## The Debye temperature, volume per atom and Poisson's ratio of crystals of space group P-6m2

Listed below are the Debye temperature, volume per atom and Poisson's ratio of 9 crystals of space group P-6m2, as calculated in UPET with PET-OMat-S.

| crystal | elastic Debye temperature (K) | volume per atom (Å³) | Poisson's ratio |
|---|---|---|---|
| Ca3SiTe | 229 | 30.500 | 0.324 |
| Ge3Pb | 201 | 28.496 | 0.295 |
| Sc7V | 293 | 23.177 | 0.336 |
| Mg7Cd | 322 | 22.270 | 0.260 |
| LaLuO3 | 286 | 20.011 | 0.359 |
| ZrCo6Si2Ge4 | 507 | 12.851 | 0.261 |
| TaNi6Si4 | 441 | 11.989 | 0.331 |
| Cr2Co2SiGe | 454 | 11.824 | 0.333 |
| Nb3MoN4 | 671 | 10.870 | 0.279 |

The volume per atom ranges from 10.870 Å³ for Nb3MoN4 to 30.500 Å³ for Ca3SiTe. In most cases, a larger volume per atom is accompanied by a lower Debye temperature. Ca3SiTe departs from this tendency: its volume per atom is larger than that of Ge3Pb (30.500 Å³ against 28.496 Å³), yet its Debye temperature is higher (229 K against 201 K).